## Mean nearest-neighbour distance and density of crystals of three elements

Listed below are the mean nearest-neighbour distance and density of 10 crystals of three elements. All values were obtained from rVV10 calculations in the unnamed plane-wave code.

| crystal | structure | mean nearest-neighbour distance (Å) | density (g/cm³) |
|---|---|---|---|
| SiSnTe | P4/nmm | 2.962 | 5.7 |
| SnTeS | P-6m2 | 2.908 | 5.5 |
| SnSeS | P3m1 | 2.691 | 5.0 |
| In3Co2Au3 | P3m1 | 2.648 | 10.2 |
| W2TeSe3 | Imm2 | 2.606 | 8.9 |
| Ge2TeS | Pmc2_1 | 2.553 | 4.8 |
| BaSnO3 | cubic perovskite | 2.268 | 6.9 |
| Si6GeC5 | P3m1 | 1.948 | 3.2 |
| VBN2 | P-6m2 | 1.716 | 3.1 |
| CoPbH3 | Cmcm | 1.497 | 7.6 |

With 2.962 Å, the mean nearest-neighbour distance of SiSnTe is the largest in the set. With 1.497 Å, that of CoPbH3 is the smallest. No clear relation between the density and the mean nearest-neighbour distance is apparent in this table.